For 20 crystals that contain manganese, the maximum atomic spin moments were calculated with LDA using SIESTA 5.4.2, and the results are collected below. Lattice parameters and atomic positions were fixed at the values from a PBEsol relaxation. The mean atomic mass is not a calculated result but follows from the chemical formula.

```
crystal,structure,mean atomic mass (u),max. spin moment of an atom (μB)
Mn3Fe3GeSn,P3m1,65.46,1.8
Sr2MnFeO6,Fm-3m,38.20,2.6
MnCN2,P-6m2,23.74,4.3
TaNbMn4,F-43m,82.27,0.0
Ti2MnPbO6,R3,45.39,4.5
MnCoPt2,Pmmm,126.01,3.3
MnFe6Co,Amm2,56.12,2.3
MnPd,P4/mmm,80.68,3.7
MnFe2Co5Pd4,Pmm2,73.91,3.6
MnNi,P4/mmm,56.82,2.6
SrTiMnSe4,Imma,72.33,4.3
MnGe,P2_13,63.78,1.7
MnAs,NiAs type,64.93,2.4
LiMnS2,C2/m,31.50,2.3
Ba2MnHgO4,P4/mmm,74.27,2.4
Sr2MnO4,I4/mmm,42.02,2.6
MnAl,P4/mmm,40.96,1.5
Mn3CoIr2Ge6,Cmmm,87.00,1.7
Mn3Fe3GeSn,P-6m2,65.46,1.8
MnCdTeSe,Cm,93.48,4.2
```

Of all entries, Ti2MnPbO6 has the largest maximum atomic spin moment, at 4.5 μB, and TaNbMn4 the smallest maximum atomic spin moment, at 0.0 μB. The table shows no clear relation between mean atomic mass and maximum atomic spin moment.